# Calculated formation energy and volume per atom of crystals that contain tantalum

Calculations with PET-OMat-S, run in UPET, supplied the formation energy and volume per atom of the 7 crystals that contain tantalum collected in the table below.

| crystal | structure | formation energy (eV/atom) | volume per atom (Å³) |
|---|---|---|---|
| Sc2TaNbN4 | P-6m2 | -1.69 | 10.9 |
| Ta2NbC3 | Cmcm | -0.60 | 11.3 |
| TaNi2Si | P4mm | -0.30 | 12.8 |
| Ti2TaNbSi8 | C222 | -0.54 | 14.5 |
| TaNbMoP3 | Amm2 | -0.84 | 15.5 |
| TaMo | R-3m | -0.11 | 16.9 |
| Ta3Te4 | C2/m | -0.21 | 24.1 |

In most cases, the crystals with the higher formation energy are also the ones with the larger volume per atom. TaNi2Si and TaNbMoP3 go against the tendency: TaNi2Si has the higher formation energy of the two (-0.30 eV/atom against -0.84 eV/atom), while its volume per atom is smaller (12.8 Å³ against 15.5 Å³).

Of all the crystals listed, Ta3Te4 has the largest volume per atom, namely 24.1 Å³, and Sc2TaNbN4 the smallest, namely 10.9 Å³. Taken as a group, the 4 crystals that contain niobium reach an average volume per atom of 13.1 Å³, whereas the rest average 17.9 Å³.